# Transverse speed of sound and longitudinal speed of sound across crystals of four elements

The table below lists the transverse speed of sound and longitudinal speed of sound of 11 crystals of four elements, calculated with PBEsol in the unnamed code.

```json
[
  {"crystal": "AlB4As2P3", "structure": "R3m", "transverse speed of sound (km/s)": 4.9, "longitudinal speed of sound (km/s)": 8.147},
  {"crystal": "Lu2AlGaB8", "structure": "Amm2", "transverse speed of sound (km/s)": 4.1, "longitudinal speed of sound (km/s)": 6.835},
  {"crystal": "NbAlCoRh", "structure": "P4mm", "transverse speed of sound (km/s)": 3.4, "longitudinal speed of sound (km/s)": 6.392},
  {"crystal": "Al3GaAs2P2", "structure": "Pm", "transverse speed of sound (km/s)": 3.5, "longitudinal speed of sound (km/s)": 6.265},
  {"crystal": "MgBiSbO6", "structure": "P4_2nm", "transverse speed of sound (km/s)": 3.3, "longitudinal speed of sound (km/s)": 6.034},
  {"crystal": "Al3Ga5As4P4", "structure": "Cm", "transverse speed of sound (km/s)": 3.3, "longitudinal speed of sound (km/s)": 5.793},
  {"crystal": "Sr2LaRuO6", "structure": "R-3", "transverse speed of sound (km/s)": 2.7, "longitudinal speed of sound (km/s)": 5.574},
  {"crystal": "V4Fe4BiSb3", "structure": "P-43m", "transverse speed of sound (km/s)": 2.5, "longitudinal speed of sound (km/s)": 5.308},
  {"crystal": "MgZnSeS", "structure": "P3m1", "transverse speed of sound (km/s)": 2.4, "longitudinal speed of sound (km/s)": 4.885},
  {"crystal": "AlGa2Sb2As", "structure": "Imm2", "transverse speed of sound (km/s)": 2.6, "longitudinal speed of sound (km/s)": 4.513},
  {"crystal": "Zn4CdTeSe4", "structure": "Imm2", "transverse speed of sound (km/s)": 2.1, "longitudinal speed of sound (km/s)": 4.044}
]
```

The longitudinal speed of sound and the transverse speed of sound move largely in step, and a higher transverse speed of sound is found mostly among the crystals whose longitudinal speed of sound is higher. Not every pair follows it, however. For NbAlCoRh the longitudinal speed of sound is 6.392 km/s and for Al3GaAs2P2 it is 6.265 km/s, so NbAlCoRh has the higher longitudinal speed of sound, but its transverse speed of sound of 3.4 km/s is lower than the 3.5 km/s found for Al3GaAs2P2.